Crystals of space group P4/mmm: maximum lasting d-shell moment and Sommerfeld coefficient

Here we list 9 crystals of space group P4/mmm together with their maximum lasting d-shell moment and Sommerfeld coefficient. The values are results of PBEsol+DMFT calculations that we run in w2dynamics. A relaxation with PBEsol provides the crystal structures for these calculations. The DMFT results are for the paramagnetic state at 600 K.

<table>
<tr><th>crystal</th><th>max. lasting moment of a d shell (μB)</th><th>Sommerfeld coefficient γ (mJ/(K²·mol of atoms))</th></tr>
<tr><td>TaNbFe6</td><td>0.76</td><td>9.755</td></tr>
<tr><td>Al2PtRu</td><td>0.00</td><td>0.377</td></tr>
<tr><td>MnCo</td><td>1.01</td><td>9.060</td></tr>
<tr><td>Sc2InCo</td><td>0.45</td><td>2.538</td></tr>
<tr><td>CrPt</td><td>1.54</td><td>10.600</td></tr>
<tr><td>Sc2CoPb</td><td>0.34</td><td>2.290</td></tr>
<tr><td>V3Mo</td><td>0.40</td><td>4.505</td></tr>
<tr><td>Sc2GaCo</td><td>0.45</td><td>2.663</td></tr>
<tr><td>Sc2AlCo</td><td>0.44</td><td>2.696</td></tr>
</table>

The maximum lasting d-shell moment ranges from 0.00 μB for Al2PtRu to 1.54 μB for CrPt. As a rule, where the Sommerfeld coefficient is larger, the maximum lasting d-shell moment is larger too. Compare V3Mo with Sc2InCo: V3Mo has the larger Sommerfeld coefficient, 4.505 mJ/(K²·mol of atoms) against 2.538 mJ/(K²·mol of atoms), while its maximum lasting d-shell moment of 0.40 μB is smaller than the 0.45 μB of Sc2InCo.